**Calculated lattice parameter c and volume per atom of crystals of space group C222 that contain oxygen**

Here we collect the lattice parameter c and volume per atom of 6 crystals of space group C222 that contain oxygen. The values come from calculations with r2SCAN, run in GPAW. The mean atomic mass is set by the formula of each crystal. The calculations do not affect it.

```
crystal     c (Å)  volume per atom (Å³)  mean atomic mass (u)
ZrHfTi2O8  5.5102                12.796                    41
Ti2GeO6    6.1816                18.841                    29
TiGe2O6    6.0580                17.748                    32
V2O        4.9498                11.114                    39
ZrTi3O8    5.4295                12.153                    30
Si2GeO6    5.6717                14.677                    25
```

The lattice parameter c ranges from 4.9498 Å for V2O to 6.1816 Å for Ti2GeO6. The volume per atom and the lattice parameter c put the crystals in the same order. This holds for every crystal in the table. The mean lattice parameter c is 5.9704 Å for the 3 crystals that contain germanium. It is 5.2965 Å for the remaining ones.